Calculated values of change in volume per atom, distance to the site's neighbours and density of states near the Fermi level are given below for 15 point defects in crystals that contain titanium. All were obtained with PBEsol in Quantum ESPRESSO.

```
crystal	crystal structure	defect	change in volume (%)	mean distance to neighbours (Å)	DOS within 0.4 eV of the Fermi level (states/eV per atom)
Ti2AuPd	Pmm2	25% Ga	-1.1	2.771	1.08
HfTiNbC3	P3m1	16.7% N	-0.8	2.257	0.27
Ti8Al4CN3	P-3m1	11.1% O	-0.2	2.094	0.44
Hf2Ti3CN4	I4mm	25% Zr	0.4	2.220	0.35
Ti4NbC2N3	R3m	16.7% O	0.5	2.205	0.40
Ti2SiGe	Pmmm	As-doped, cell of 32 atoms	0.6	2.811	0.64
Ti	hcp	Sc-doped, cell of 36 atoms	0.8	2.919	1.28
Ti2CN	R-3m	25% W	1.6	2.158	0.33
ZrTi3N4	Pm-3m	Pb-doped, cell of 32 atoms	2.0	2.212	0.40
Ti2ReB2	P4/mbm	25% F	3.8	1.993	0.31
TiN	rock salt	Cl-doped, cell of 32 atoms	4.0	2.364	0.40
Ti6CN5	P2/m	10% P	4.9	2.293	0.38
TiH2	I4/mmm	12.5% O	6.4	2.116	0.34
TiNbB4	P6/mmm	Cl-doped, cell of 24 atoms	6.8	2.155	0.32
TiSi	Pnma	25% Sb	9.1	2.744	0.52
```

The distance to the site's neighbours is largest for Sc-doped Ti, with 2.919 Å, and smallest for Ti2ReB2 with 25% F, with 1.993 Å. A general tendency is seen: as the density of states near the Fermi level becomes higher, the distance to the site's neighbours mostly becomes larger too. An exception is seen for Ti8Al4CN3 with 11.1% O and HfTiNbC3 with 16.7% N: Ti8Al4CN3 with 11.1% O has the higher density of states near the Fermi level of the two (0.44 states/eV per atom against 0.27 states/eV per atom), yet its distance to the site's neighbours is smaller (2.094 Å against 2.257 Å).